The table below gives the minimum direct gap, volume per atom and density of 9 crystals of space group R-3m, all calculated with PBEsol in VASP.

```
crystal	minimum direct gap (eV)	volume per atom (Å³)	density (g/cm³)
B6O	1.82	7.29	2.631
InBN2	0.69	8.85	7.210
Zn2AlGa3O8	2.92	10.17	5.770
GaIn4N5	0.29	11.94	8.332
KNaF2	6.06	15.39	2.700
KLiSb2F12	5.01	18.51	2.902
Si2Ge3	0.61	21.56	4.221
K4BiPCl12	1.02	27.91	2.716
Ge2Pb3Te5	0.54	30.19	7.728
```

On the whole, the minimum direct gap is smaller where the density is higher. One exception is Zn2AlGa3O8: its density of 5.770 g/cm³ is higher than the 2.716 g/cm³ of K4BiPCl12, but its minimum direct gap, 2.92 eV, is larger than that of K4BiPCl12, 1.02 eV. With a density of 2.700 g/cm³, KNaF2 nearly matches K4BiPCl12 (2.716 g/cm³). Its minimum direct gap of 6.06 eV, however, is clearly different from the 1.02 eV of K4BiPCl12.